### A table of point defects in crystals that contain germanium and their change in volume per atom and distance to the site's neighbours

The table lists 17 point defects in crystals that contain germanium. For each one it gives the change in volume per atom and distance to the site's neighbours. All values were calculated with r2SCAN in the unnamed code.

```
crystal,crystal structure,defect,change in volume (%),mean distance to neighbours (Å)
Zr5Ge3,P6_3/mcm,10% Ta,-1.834,3.22
ZnCu2GeTe4,I-4,"In-doped, cell of 32 atoms",2.435,2.80
Ge5Sn2Pb3,R3m,25% Bi,2.942,2.80
Si3Ge5Sn2,Imm2,"Bi-doped, cell of 30 atoms",3.714,2.74
Ge5Sn3,Pm,8.33% Sb,0.929,2.73
Co2SiGe,P2_1,25% Sb,6.204,2.72
La3ScGe3,P-6m2,"Mg-doped, cell of 28 atoms",-0.655,2.65
V3Ge,Pm-3n,"Si-doped, cell of 32 atoms",-0.430,2.61
Ge7Sn,Amm2,7.14% As,1.649,2.55
Ge,diamond,"Ta-doped, cell of 32 atoms",1.165,2.53
SiGe3,P2/m,"As-doped, cell of 32 atoms",0.391,2.47
Si3Ge,R3m,"4.17% Ga, +1% biaxial strain in the (0001) plane",0.414,2.40
YCo2Ge2,I4/mmm,"As-doped, cell of 25 atoms",-0.107,2.37
In2Ge2O7,Fd-3m,"S-doped, cell of 44 atoms",3.461,2.24
SiGe2Sn,P-4m2,25% B,-4.814,2.19
Cu2GeO4,I4_1/amd,"S-doped, cell of 28 atoms",6.178,2.18
Si3GeO8,C2/m,12.5% F,7.509,1.96
```

Knowing the change in volume per atom of a crystal in this table tells you little about its distance to the site's neighbours. 3 crystals in the table contain oxygen. Their mean change in volume per atom is 5.716 %. For the rest, it is 0.857 %.